For 12 crystals of space group Cm, the table gives the band gaps calculated with HSE06 in the unnamed plane-wave code. LDA was used beforehand to relax the crystal structures. Mean atomic masses in the table follow from the formulas and are not results of the calculations.

| crystal | mean atomic mass (u) | band gap (eV) |
|---|---|---|
| ScAlGa2O6 | 31 | 5.38 |
| GaAlN2 | 31 | 4.41 |
| TiNb2VO8 | 34 | 0.00 |
| ScAlGaInO6 | 35 | 4.27 |
| ScAlIn2O6 | 40 | 4.25 |
| TiTaNbVO8 | 42 | 0.00 |
| TiTa2VO8 | 49 | 0.00 |
| La2YScO6 | 51 | 5.07 |
| La3YO6 | 60 | 5.41 |
| La3LuO6 | 69 | 5.42 |
| GaAlSb2 | 85 | 1.14 |
| Mg2CdHg2Te3S2 | 101 | 1.33 |

A mean band gap of 0.00 eV is found for the 3 crystals that contain vanadium, against 4.08 eV for the others. For this set of crystals, mean atomic mass and band gap vary without any clear connection.